This table holds calculated values for 10 crystals of space group Cmm2. It gives their band gaps. LDA in FLEUR was used. Before these calculations, the structures were relaxed with r2SCAN. The column for mean atomic mass follows directly from each formula.

| crystal | band gap (eV) | mean atomic mass (u) |
|---|---|---|
| Zr2HfTa5Si4 | 0.000 | 114.8 |
| NbMo | 0.000 | 94.4 |
| Zr2Ta5NbSi4 | 0.000 | 107.7 |
| AlGaIn2As2P2 | 0.479 | 67.3 |
| Zn3CdTe2S2 | 0.519 | 78.5 |
| SiGeSn2O8 | 1.482 | 38.8 |
| TiGeSn2O8 | 1.708 | 40.5 |
| HfGeSn2O8 | 1.786 | 51.4 |
| ZrGeSn2O8 | 1.806 | 44.1 |
| Si2GeSnO8 | 2.476 | 31.3 |

Crystals with a higher mean atomic mass mostly have a smaller band gap. HfGeSn2O8 is an exception. Its mean atomic mass is higher than that of SiGeSn2O8 (51.4 u against 38.8 u). But its band gap is larger: 1.786 eV against 1.482 eV. The 5 crystals that contain germanium have a mean band gap of 1.852 eV. The others have a mean of 0.200 eV. Consider TiGeSn2O8 1.708 eV, ZrGeSn2O8 1.806 eV, HfGeSn2O8 1.786 eV. One element goes down a group from each crystal to the next. The band gap does not change in one direction.

With LDA, band gaps usually come out smaller than measured.